Lattice parameter a and lattice parameter b of crystals of space group Pmmm that contain sulfur

The table lists lattice parameter a and lattice parameter b for 13 crystals of space group Pmmm that contain sulfur. All values were calculated with r2SCAN in the unnamed plane-wave code.

| crystal | a (Å) | b (Å) |
|---|---|---|
| Na3InS2 | 3.96 | 5.2118 |
| MgZnCd2S4 | 3.76 | 5.3211 |
| Ge4Se3S | 3.93 | 5.5706 |
| Cd4Se3S | 3.98 | 5.6318 |
| Sn4Se3S | 4.22 | 5.9756 |
| Cd3Hg3Te5S | 4.18 | 6.0787 |
| Pb4Se3S | 4.33 | 6.1327 |
| Cd3Pb3Te5S | 4.42 | 6.1577 |
| Ge3Pb3Te5S | 4.41 | 6.1897 |
| Zr3HfS8 | 4.38 | 6.2473 |
| Pb2TeS | 4.40 | 6.3274 |
| Pb6Te3SeS2 | 4.43 | 6.3473 |
| Sn3Pb3Te5S | 4.50 | 6.3997 |

There is a tendency here. Crystals with a larger lattice parameter b mostly show a larger lattice parameter a too. Not every crystal fits. Zr3HfS8 has a larger lattice parameter b than Cd3Pb3Te5S (6.2473 Å against 6.1577 Å), but a smaller lattice parameter a (4.38 Å against 4.42 Å).

At the top of the range is Sn3Pb3Te5S, with the largest lattice parameter a: 4.50 Å. At the bottom is MgZnCd2S4, with 3.76 Å. Split the table in two. The 6 crystals that contain lead average 4.42 Å in lattice parameter a, the others 4.06 Å.